Comparison of ionisation energy, mean nearest-neighbour distance and surface energy across films that contain gallium

This page collects the ionisation energy, mean nearest-neighbour distance and surface energy of 9 films that contain gallium, as calculated with PBEsol in Quantum ESPRESSO.

| crystal | crystal structure | film | ionisation energy (eV) | mean nearest-neighbour distance (Å) | surface energy (J/m²) |
|---|---|---|---|---|---|
| GaInO3(11-20) | R3c | 10.5 Å | 7.06 | 1.940 | 1.28 |
| LaGaO3(11-20) | R-3c | 8.3 Å | 6.24 | 2.017 | 1.08 |
| AlGaO3(110) | C2/m | 11.6 Å | 5.93 | 1.779 | 2.10 |
| InGaZnO4(11-20) | R3m | 5.0 Å | 5.86 | 1.935 | 1.23 |
| GaN(110) | zinc blende | 9.6 Å | 5.84 | 1.905 | 1.94 |
| GaInN2(11-20) | R3m | 10.1 Å | 5.35 | 1.960 | 1.42 |
| Ga5As3P2(100) | Imm2 | 7.9 Å | 5.11 | 2.367 | 0.76 |
| GaInSb2(100) | Pmn2_1 | 4.4 Å | 5.06 | 2.650 | 0.38 |
| Ga2InAs2P(100) | I-4m2 | 4.0 Å | 5.00 | 2.388 | 0.54 |

Crystals with a larger mean nearest-neighbour distance mostly show a lower ionisation energy, with some exceptions. Comparing LaGaO3(11-20) and GaN(110) shows an exception. The mean nearest-neighbour distance is larger for LaGaO3(11-20) (2.017 Å) than for GaN(110) (1.905 Å). The ionisation energy, however, is higher for LaGaO3(11-20) (6.24 eV) than for GaN(110) (5.84 eV). The 4 crystals that contain oxygen have a mean ionisation energy of 6.27 eV, compared with 5.27 eV for the rest. Of all the entries, GaInO3(11-20) comes out with the highest ionisation energy (7.06 eV) and Ga2InAs2P(100) with the lowest ionisation energy (5.00 eV).